## Data on elemental crystals: longitudinal speed of sound and maximum zone-centre phonon frequency without LO shift

The following data cover 6 elemental crystals. Their longitudinal speed of sound and maximum zone-centre phonon frequency without LO shift were calculated with SCC-DFTB, using DFTB+.

```json
[
  {"crystal": "C", "structure": "P6_3/mmc", "longitudinal speed of sound (km/s)": 19.08, "max. phonon at Γ, no LO shift (cm⁻¹)": 1422},
  {"crystal": "Si", "structure": "P6_3/mmc", "longitudinal speed of sound (km/s)": 8.88, "max. phonon at Γ, no LO shift (cm⁻¹)": 508},
  {"crystal": "Si", "structure": "diamond", "longitudinal speed of sound (km/s)": 8.87, "max. phonon at Γ, no LO shift (cm⁻¹)": 505},
  {"crystal": "Si", "structure": "Cmcm", "longitudinal speed of sound (km/s)": 8.44, "max. phonon at Γ, no LO shift (cm⁻¹)": 523},
  {"crystal": "Si", "structure": "R-3", "longitudinal speed of sound (km/s)": 8.44, "max. phonon at Γ, no LO shift (cm⁻¹)": 484},
  {"crystal": "Si", "structure": "Ia-3", "longitudinal speed of sound (km/s)": 8.33, "max. phonon at Γ, no LO shift (cm⁻¹)": 468}
]
```

Crystals with a higher maximum zone-centre phonon frequency without LO shift tend to have a higher longitudinal speed of sound as well. Compare Si (Cmcm) with Si (diamond): the maximum zone-centre phonon frequency without LO shift is 523 cm⁻¹ for Si (Cmcm) and 505 cm⁻¹ for Si (diamond), so higher for Si (Cmcm), whereas the longitudinal speed of sound of Si (Cmcm), 8.44 km/s, is lower than that of Si (diamond), 8.87 km/s. The longitudinal speed of sound ranges from 8.33 km/s for Si (Ia-3) to 19.08 km/s for C.